Crystals of space group Pmmm: shear modulus and minimum optical phonon frequency

Below are shear modulus and minimum optical phonon frequency of 18 crystals of space group Pmmm. None of the values is measured. They were computed in MACE 0.3.16 with MACE-MPA-0.

| crystal | shear modulus (GPa) | min. optical phonon at Γ (cm⁻¹) |
|---|---|---|
| Mn2Fe3Ni7 | 98 | 106 |
| MnPdPtRu | 96 | 105 |
| TaCoIrRu | 145 | 98 |
| Al7Rh | 34 | 78 |
| Mn2Ni3Pt3 | 95 | 96 |
| Fe2Co3Ag3 | 54 | 91 |
| ZrHfSiSnO8 | 92 | −113 |
| ScTaB4 | 214 | 192 |
| TiVSi2 | 58 | 115 |
| Ti2SiGe | 36 | 59 |
| MnFe4Pd2Pt | 69 | 92 |
| Ga2Co3Ag3 | 37 | 60 |
| ZrTaSi2 | 55 | −107 |
| ScVB4 | 195 | 219 |
| FeCoPdPt | 93 | 107 |
| Hf4AlGa3 | 57 | 23 |
| Al7Cu4Ru | 51 | −80 |
| HfIrRu2O8 | 69 | 63 |

The minimum optical phonon frequency and the shear modulus tend to rise together. Crystals with a higher minimum optical phonon frequency mostly have a higher shear modulus. Compare Al7Rh with ZrHfSiSnO8. The minimum optical phonon frequency of Al7Rh is higher, at 78 cm⁻¹ against −113 cm⁻¹. The shear modulus of Al7Rh is lower, at 34 GPa against 92 GPa. This breaks the trend.

The table lists imaginary frequencies as negative values. Any imaginary frequency means this form of the structure is not stable.